Calculated density and formation energy for crystals of space group R3m

Calculations with WC, performed in SIESTA, provide the density and formation energy of the 6 crystals of space group R3m tabulated below. The column for mean atomic mass requires no calculation, since it is determined by the chemical formula.

| crystal | mean atomic mass (u) | density (g/cm³) | formation energy (eV/atom) |
|---|---|---|---|
| Si4Sn | 46.2 | 3.344 | 0.117 |
| SiGe9 | 68.2 | 4.894 | 0.007 |
| InAlSb2 | 96.3 | 4.955 | -0.097 |
| AlIn3As4 | 83.9 | 5.112 | -0.253 |
| Ge9Pb | 86.1 | 5.662 | 0.091 |
| GaCuO2 | 41.3 | 5.716 | -1.086 |

As a rule, though not without exceptions, a higher density is accompanied by a lower formation energy. The trend does not hold for all pairs. The density of Ge9Pb is higher than that of InAlSb2 (5.662 g/cm³ against 4.955 g/cm³), but its formation energy is higher (0.091 eV/atom against -0.097 eV/atom).